For 13 crystals that contain tantalum, the volume per atom, density and density of states near the Fermi level were calculated with LDA using GPAW and are given below. The mean atomic mass follows from the composition and is therefore not a calculated result.

\begin{tabular}{lrrrr}
\hline
crystal & volume per atom (Å³) & density (g/cm³) & DOS within 0.2 eV of the Fermi level (states/eV per atom) & mean atomic mass (u) \\
\hline
Ta6AlAg (Pm-3) & 16.8 & 15.095 & 1.383 & 152.57 \\
TaMnAlPt (F-43m) & 14.0 & 13.589 & 0.926 & 114.49 \\
TaTe2 (P6\_3/mmc) & 25.1 & 9.631 & 0.922 & 145.38 \\
TaMoP2Cl2 (P-6m2) & 16.8 & 6.763 & 0.638 & 68.29 \\
TaMoSb2Cl2 (P-6m2) & 20.1 & 8.141 & 0.573 & 98.55 \\
HfTaSi (Fmmm) & 16.5 & 13.031 & 0.534 & 129.17 \\
ZrTiTa2Si4 (Pmm2) & 15.4 & 8.281 & 0.491 & 76.67 \\
Ta2VC3 (I4/mmm) & 10.2 & 12.227 & 0.390 & 74.81 \\
Ta2Nb4C3 (P-3m1) & 13.4 & 10.558 & 0.357 & 85.51 \\
TiTaSi2Ge2 (F222) & 14.5 & 8.195 & 0.273 & 71.71 \\
TaN (NiAs type) & 10.4 & 15.621 & 0.254 & 97.48 \\
TaP (WC type) & 15.2 & 11.557 & 0.156 & 105.96 \\
TaV2N3 (R32) & 9.0 & 9.991 & 0.128 & 54.14 \\
\hline
\end{tabular}

With 1.383 states/eV per atom, the density of states near the Fermi level of Ta6AlAg is the highest in the table. That of TaV2N3, 0.128 states/eV per atom, is the lowest. A larger volume per atom is in general accompanied by a higher density of states near the Fermi level. One departure is seen for HfTaSi, whose volume per atom of 16.5 Å³ is larger than the 14.0 Å³ of TaMnAlPt, while its density of states near the Fermi level of 0.534 states/eV per atom is lower than the 0.926 states/eV per atom of TaMnAlPt. Nearly equal volume per atom (16.8 Å³ for Ta6AlAg, 16.5 Å³ for HfTaSi) does not imply similar density of states near the Fermi level here, as the values of 1.383 states/eV per atom and 0.534 states/eV per atom show.